# Comparing point defects in crystals that contain zinc by distance to the site's neighbours, density of states near the Fermi level and change in volume per atom

Each row of the table is one of 9 point defects in crystals that contain zinc, with its distance to the site's neighbours, density of states near the Fermi level and change in volume per atom as obtained from PBEsol calculations in VASP.

| crystal | crystal structure | defect | mean distance to neighbours (Å) | DOS within 0.4 eV of the Fermi level (states/eV per atom) | change in volume (%) |
|---|---|---|---|---|---|
| Ti3Zn3N | Fd-3m | O-doped, cell of 28 atoms | 2.13 | 0.70 | 0.1 |
| ZnCuSe2 | R3m | 25% P | 2.30 | 0.53 | -3.7 |
| MnZn | CsCl type | 25% Ni | 2.53 | 0.59 | -2.3 |
| ZnCu | CsCl type | Li-doped, cell of 32 atoms | 2.53 | 0.26 | -0.1 |
| Zn3Pt3Ge2 | Pm | 16.7% Mg | 2.70 | 0.32 | -0.4 |
| LiZn | Fd-3m | Cd-doped, cell of 32 atoms | 2.73 | 0.32 | 1.9 |
| TiZn2Pd | P4/mmm | 12.5% In | 2.87 | 0.73 | 3.0 |
| ZrZn2Al | P4/mmm | 12.5% Cd | 2.88 | 0.39 | 1.0 |
| LaZnHg2 | Heusler | Cd-doped, cell of 32 atoms | 3.14 | 0.41 | 0.6 |

Across most of the table, the crystals with a larger distance to the site's neighbours are also the ones with a larger change in volume per atom. One exception is MnZn with 25% Ni compared with O-doped Ti3Zn3N: its distance to the site's neighbours is larger, 2.53 Å against 2.13 Å, but its change in volume per atom of -2.3 % is smaller than the 0.1 % of O-doped Ti3Zn3N. Looking at the distance to the site's neighbours column, Cd-doped LaZnHg2 comes out on top with 3.14 Å and O-doped Ti3Zn3N at the bottom with 2.13 Å.